### Fermi velocities for crystals that contain sulfur

Below are the Fermi velocities of 11 crystals that contain sulfur. These were computed, not measured. We used LDA as run in FLEUR. The crystal structures had been relaxed with r2SCAN before these calculations. The mean atomic mass came from the formula alone, not from the calculations.

| crystal | structure | mean Fermi velocity (×10⁵ m/s) | mean atomic mass (u) |
|---|---|---|---|
| CdPbSeS | P4/mmm | 6.37 | 108 |
| HgS | rock salt | 5.79 | 116 |
| TaS | I4_1md | 5.10 | 107 |
| VWCS | R3m | 3.50 | 70 |
| Cd2TeS | R-3m | 4.83 | 96 |
| ZrS | rock salt | 7.97 | 62 |
| Ga2TeS | R-3m | 8.31 | 75 |
| NbS | I4_1md | 4.52 | 62 |
| ScS | rock salt | 7.11 | 39 |
| In2TeS | R-3m | 7.08 | 97 |
| NbS | NiAs type | 5.07 | 62 |

The highest Fermi velocity belonged to Ga2TeS. It came to 8.31 ×10⁵ m/s. The lowest belonged to VWCS, at 3.50 ×10⁵ m/s. Fermi velocity and mean atomic mass showed no clear relation in this table.